This section collects band gaps for 8 crystals that contain zinc. The values are results of PBEsol calculations carried out with SIESTA. Structural relaxation had been done separately, with HSE06, prior to the calculations reported here. The mean atomic mass requires no calculation of the crystal. It is obtained from the formula alone. It should be kept in mind that these calculations do not establish whether each crystal can actually be made. Some are known only as computed structures.

| crystal | band gap (eV) | mean atomic mass (u) |
|---|---|---|
| Na4TiZn2SnSe6S2 (Cm) | 0.59 | 57.95 |
| TiZnO3 (R-3) | 3.20 | 32.25 |
| MgZn3Se4 (Cc) | 1.63 | 67.04 |
| ZnCu2GeS4 (Ama2) | 0.59 | 49.17 |
| Na2ZnSnSe3S (Cm) | 0.29 | 62.38 |
| Zn3Hg2Se5 (Imm2) | 0.26 | 99.22 |
| ZnTe (P6_422) | 0.47 | 96.49 |
| Mg3ZnC4N8 (C2) | 3.94 | 18.65 |

The band gap ranges from 0.26 eV for Zn3Hg2Se5 to 3.94 eV for Mg3ZnC4N8. There is a general tendency for the band gap to be smaller in crystals whose mean atomic mass is higher. Not every pair follows the rule. For MgZn3Se4 the mean atomic mass is 67.04 u and for Na4TiZn2SnSe6S2 it is 57.95 u, yet the band gap of MgZn3Se4 (1.63 eV) is larger than that of Na4TiZn2SnSe6S2 (0.59 eV). Crystals that contain sulfur, of which there are 3, show a mean band gap of 0.49 eV, while the other crystals average 1.90 eV.